**Table of crystals of four elements with formation energy, volume per atom and density**

Here are 13 crystals of four elements with their formation energy, volume per atom and density. These values come from PW91 calculations run in SIESTA. The mean atomic mass isn't a calculated result. It follows directly from the chemical formula. One thing to watch: PW91 tends to give slightly larger volumes than measured, and therefore slightly lower densities.

```
crystal            formation energy (eV/atom)  volume per atom (Å³)  density (g/cm³)  mean atomic mass (u)
ZrHfV4N6 (C2/m)                         -1.44                10.061            7.668                 46.46
HfTa2NbN4 (P2/m)                        -1.36                11.069           12.927                 86.17
ZrHfCN (P2/m)                           -1.57                12.470            9.845                 73.93
MnCoCu5Pd (Pmm2)                         0.04                12.482            8.947                 67.25
Mg2Zn2GeO5 (R3m)                        -1.78                13.218            4.171                 33.20
Y2BiSbO7 (Imma)                         -2.38                14.350            6.528                 56.41
Nb2PtIrMo4 (Pm)                         -0.21                16.254           12.220                119.61
Cs2SrSiO4 (P-3m1)                       -1.64                17.985            5.142                 55.69
Ta2NbWSe8 (P2/m)                        -0.49                22.109            7.951                105.87
BaReBiSb (I4/mmm)                        0.01                29.560            9.188                163.57
SrHgPBr (Pmm2)                          -1.02                30.750            5.388                 99.77
AlGaInSb3 (P3m1)                        -0.16                32.557            4.903                 96.13
GaInAg2Te4 (Ama2)                       -0.20                34.176            5.531                113.84
```

The formation energy ranges from -2.38 eV/atom for Y2BiSbO7 up to 0.04 eV/atom for MnCoCu5Pd. As a rough rule, crystals with a higher mean atomic mass here also tend to have a higher formation energy, though not in every case. Ta2NbWSe8 and MnCoCu5Pd go against the trend. The mean atomic mass is higher for Ta2NbWSe8 (105.87 u versus 67.25 u), but the formation energy of Ta2NbWSe8 (-0.49 eV/atom) is lower than that of MnCoCu5Pd (0.04 eV/atom).